## Crystals that contain sodium: minimum optical phonon frequency and formation energy

This table brings together 11 crystals that contain sodium and their minimum optical phonon frequency and formation energy. The numbers come from MACE-MPA-0 calculations run in MACE.

<table>
<tr><th>crystal</th><th>min. optical phonon at Γ (cm⁻¹)</th><th>formation energy (eV/atom)</th></tr>
<tr><td>Na6SeC (P-6m2)</td><td>-61.1</td><td>0.10</td></tr>
<tr><td>NaAlGe (half-Heusler)</td><td>229.6</td><td>-0.02</td></tr>
<tr><td>Na2Mn2BiAs (P4mm)</td><td>68.9</td><td>-0.15</td></tr>
<tr><td>Na5Sr2As3 (I4/mmm)</td><td>33.3</td><td>-0.60</td></tr>
<tr><td>Na2Li2TeO (R-3m)</td><td>-242.5</td><td>-0.96</td></tr>
<tr><td>Ba4NaBi3O (I4/mcm)</td><td>31.7</td><td>-1.25</td></tr>
<tr><td>Na2ZnGeO4 (Pmm2)</td><td>-316.6</td><td>-1.60</td></tr>
<tr><td>NaTaNbAgO6 (R3)</td><td>75.6</td><td>-2.37</td></tr>
<tr><td>Na2TaNbO6 (Cm)</td><td>61.9</td><td>-2.68</td></tr>
<tr><td>NaLiTa2O6 (Pmm2)</td><td>66.2</td><td>-2.81</td></tr>
<tr><td>NaNdTa2O6 (Fm-3m)</td><td>-167.0</td><td>-2.82</td></tr>
</table>

Of all the crystals in the table, NaAlGe has the highest minimum optical phonon frequency at 229.6 cm⁻¹, while Na2ZnGeO4 has the lowest minimum optical phonon frequency at -316.6 cm⁻¹. Knowing the minimum optical phonon frequency of a crystal here tells you little about its formation energy. If you see a negative frequency in this phonon table, read it as an imaginary frequency. It means the structure cannot stay stable in this form.